Lattice parameter a, formation energy and density calculated for crystals of the Cu3Au type

For this part of the report, 10 crystals of the Cu3Au type were calculated with revPBE in GPAW 26.7.0, and their lattice parameter a, formation energy and density are given in the table. The column with the mean atomic mass was added from the formulas and was not an output of the calculations.

| crystal | a (Å) | formation energy (eV/atom) | density (g/cm³) | mean atomic mass (u) |
|---|---|---|---|---|
| VIr3 | 3.84 | -0.476 | 18.3 | 156.90 |
| AgPt3 | 4.02 | 0.031 | 17.8 | 173.28 |
| FePt3 | 3.93 | -0.209 | 17.5 | 160.27 |
| VPt3 | 3.94 | -0.437 | 17.3 | 159.05 |
| Ag3Pt | 4.12 | 0.009 | 12.3 | 129.67 |
| Fe3Pt | 3.77 | -0.090 | 11.2 | 90.65 |
| Pd3Sn | 4.06 | -0.480 | 10.8 | 109.49 |
| GaFe3 | 3.69 | -0.131 | 7.8 | 59.31 |
| Ti3Sn | 4.19 | -0.250 | 5.9 | 65.58 |
| Mg3Sn | 4.52 | -0.127 | 3.4 | 47.91 |

The formation energy and the lattice parameter a did not appear to be related in any clear way.